## Minimum optical phonon frequency and maximum zone-centre phonon frequency without LO shift across crystals that contain silicon

The table below covers 14 crystals that contain silicon. The minimum optical phonon frequency and maximum zone-centre phonon frequency without LO shift in it were calculated with PBE, using VASP 6.6.1. You get the mean atomic mass straight from the formula, so it isn't a calculated result.

| crystal | min. optical phonon at Γ (cm⁻¹) | max. phonon at Γ, no LO shift (cm⁻¹) | mean atomic mass (u) |
|---|---|---|---|
| PtSi (P4/nmm) | 92 | 375.78 | 111.6 |
| HfPdSi (Pnma) | 91 | 349.44 | 104.3 |
| SiGe3 (P-3m1) | 49 | 379.99 | 61.5 |
| Si3Sn (P3m1) | 69 | 449.07 | 50.7 |
| SiGe (P1) | 86 | 427.18 | 50.4 |
| SiGe (I-4m2) | 91 | 459.70 | 50.4 |
| Fe3RuSi4 (R3) | 185 | 463.33 | 47.6 |
| Si5Sn (P31m) | 76 | 488.49 | 43.2 |
| Si9Sn (R3m) | 54 | 486.37 | 37.1 |
| Si8GeC (Imm2) | 75 | 546.37 | 30.9 |
| ZrSiO4 (P6_3mc) | 22 | 1086.61 | 30.6 |
| AlSi3 (P-6m2) | −42 | 288.62 | 27.8 |
| Si5C (P31m) | 120 | 692.03 | 25.4 |
| SiO2 (P6_322) | −43 | 1226.50 | 20.0 |

For maximum zone-centre phonon frequency without LO shift, the two ends are SiO2 at 1226.50 cm⁻¹ and AlSi3 at 288.62 cm⁻¹. Now compare mean atomic mass with maximum zone-centre phonon frequency without LO shift: crystals with a higher mean atomic mass mostly have a lower maximum zone-centre phonon frequency without LO shift. If you compare SiGe (I-4m2) with AlSi3, it goes against the trend. SiGe (I-4m2) has the higher mean atomic mass (50.4 u against 27.8 u), and still its maximum zone-centre phonon frequency without LO shift (459.70 cm⁻¹) is higher than that of AlSi3 (288.62 cm⁻¹).

The table lists imaginary phonon frequencies as negative numbers. So wherever a negative value shows up, the structure is not stable in this form.